Calculated values of density of states near the Fermi level, lattice parameter a, formation energy and density for crystals of space group Pm-3 that contain tungsten

For 7 crystals of space group Pm-3 that contain tungsten, the density of states near the Fermi level, lattice parameter a, formation energy and density were calculated with PBEsol, using VASP. The results are collected in the following table.

```
crystal  DOS within 0.2 eV of the Fermi level (states/eV per atom)   a (Å)  formation energy (eV/atom)  density (g/cm³)
InW6Sn                                                         0.5  5.0895                        0.35             16.8
AgPtW6                                                         0.8  5.0011                        0.25             18.7
ZnNiW6                                                         0.7  4.9068                        0.17             17.2
CuPtW6                                                         0.9  4.9486                        0.13             18.7
W7Mo                                                           0.3  5.0316                        0.10             18.0
CoPtW6                                                         1.1  4.9364                        0.08             18.7
AlGaW6                                                         0.4  4.9546                       -0.02             16.4
```

The density and the density of states near the Fermi level went largely together: a higher density usually came with a higher density of states near the Fermi level. This did not hold for W7Mo and InW6Sn. The density of W7Mo was higher (18.0 g/cm³ against 16.8 g/cm³), while its density of states near the Fermi level was lower (0.3 states/eV per atom against 0.5 states/eV per atom).